**Computed mean nearest-neighbour distance, lattice parameter c and band gap of selected crystals of space group I-42d that contain sulfur**

This section collects mean nearest-neighbour distance, lattice parameter c and band gap for 8 crystals of space group I-42d that contain sulfur. All values are my own N12 results from VASP.

```
crystal,mean nearest-neighbour distance (Å),c (Å),band gap (eV)
AlAgS2,2.311,10.32,2.4
AgGaS2,2.336,10.42,1.5
AlAuS2,2.305,10.48,1.2
Zn2SeS,2.356,10.99,2.0
CuInS2,2.344,11.05,0.5
Mg2SeS,2.459,11.46,3.1
Cd2SeS,2.559,11.92,0.9
Hg2SeS,2.593,12.07,0.0
```

Hg2SeS has the largest mean nearest-neighbour distance in the table, at 2.593 Å, and AlAuS2 the smallest, at 2.305 Å. Where the mean nearest-neighbour distance is larger, the lattice parameter c tends to be larger too.

The tendency does not hold for AlAgS2 and AlAuS2. Although AlAgS2 has the larger mean nearest-neighbour distance, 2.311 Å compared with 2.305 Å, its lattice parameter c of 10.32 Å is smaller than the 10.48 Å of AlAuS2. I find a steady increase in mean nearest-neighbour distance as one element moves down its group: Zn2SeS 2.356 Å, Cd2SeS 2.559 Å, Hg2SeS 2.593 Å.